Volume per atom, density and formation energy across crystals of space group P-3m1 that contain ruthenium

Below you'll find volume per atom, density and formation energy for 7 crystals of space group P-3m1 that contain ruthenium. These are calculated values (LDA, run in Quantum ESPRESSO 7.5). The mean atomic mass isn't a calculated result. It follows directly from the formula.

| crystal | mean atomic mass (u) | volume per atom (Å³) | density (g/cm³) | formation energy (eV/atom) |
|---|---|---|---|---|
| Al3Ni2Ru | 49.90 | 11.95 | 6.936 | -0.6658 |
| Al3NiRu2 | 56.96 | 12.37 | 7.650 | -0.7129 |
| Co2RuSi6 | 43.05 | 12.95 | 5.521 | -0.5068 |
| RhRu | 101.99 | 13.20 | 12.835 | -0.0138 |
| IrRu | 146.64 | 13.48 | 18.062 | -0.0225 |
| RuMo | 98.51 | 14.14 | 11.571 | 0.1174 |
| Hf2AlRu3 | 114.53 | 15.04 | 12.644 | -0.7780 |

The largest volume per atom here belongs to Hf2AlRu3, at 15.04 Å³. The smallest volume per atom belongs to Al3Ni2Ru, at 11.95 Å³. Broadly, the crystals with a higher mean atomic mass are the ones with a larger volume per atom, though there are exceptions. Al3Ni2Ru doesn't fit that tendency. Its mean atomic mass is higher than that of Co2RuSi6 (49.90 u against 43.05 u), yet its volume per atom is smaller (11.95 Å³ against 12.95 Å³).